Computed density, elastic constant C13, Poisson's ratio and Young's modulus of crystals of space group P4/mmm

Here we look at 17 crystals of space group P4/mmm. For each one the table gives density, elastic constant C13, Poisson's ratio and Young's modulus, calculated with PBEsol using the unnamed plane-wave code.

| crystal | density (g/cm³) | C13 (GPa) | Poisson's ratio | Young's modulus (GPa) |
|---|---|---|---|---|
| LaSc2S4Cl | 2.93 | 38.26 | 0.38 | 44 |
| TiNbAl6 | 4.02 | 47.72 | 0.17 | 241 |
| BaNaTi2O6 | 4.86 | 90.96 | 0.25 | 249 |
| MgZr2BrN3 | 5.52 | 45.88 | 0.30 | 178 |
| Al5RhMo2 | 6.06 | 113.52 | 0.32 | 177 |
| TiCu | 6.76 | 126.60 | 0.41 | 78 |
| HfTiPC | 8.01 | 57.22 | 0.23 | 296 |
| Ti2AlW | 8.07 | 107.09 | 0.28 | 204 |
| Ni5SiAs | 8.19 | 183.90 | 0.34 | 203 |
| ZrMoN2 | 8.26 | 134.41 | 0.32 | 335 |
| AlGa4Co5 | 8.74 | 168.86 | 0.31 | 224 |
| NbRu3Si2 | 9.40 | 202.60 | 0.33 | 268 |
| Ti3Ru2W | 10.04 | 144.25 | 0.31 | 257 |
| HfNbCN | 10.99 | 120.59 | 0.24 | 473 |
| Ta2NbRu3 | 13.46 | 199.69 | 0.35 | 220 |
| AgPt | 15.99 | 158.49 | 0.38 | 138 |
| NiAgIr2 | 16.58 | 211.81 | 0.34 | 256 |

The elastic constant C13 and the density tend to move together. A crystal with a higher elastic constant C13 usually has a higher density as well. The tendency does not hold everywhere. Take Ni5SiAs and HfNbCN. The elastic constant C13 of Ni5SiAs is 183.90 GPa and that of HfNbCN is 120.59 GPa, so Ni5SiAs has the higher elastic constant C13. Even so, the density of Ni5SiAs is lower than that of HfNbCN, 8.19 g/cm³ compared with 10.99 g/cm³. The highest elastic constant C13 in this set belongs to NiAgIr2, and the lowest elastic constant C13 belongs to LaSc2S4Cl. Their values are 211.81 GPa and 38.26 GPa.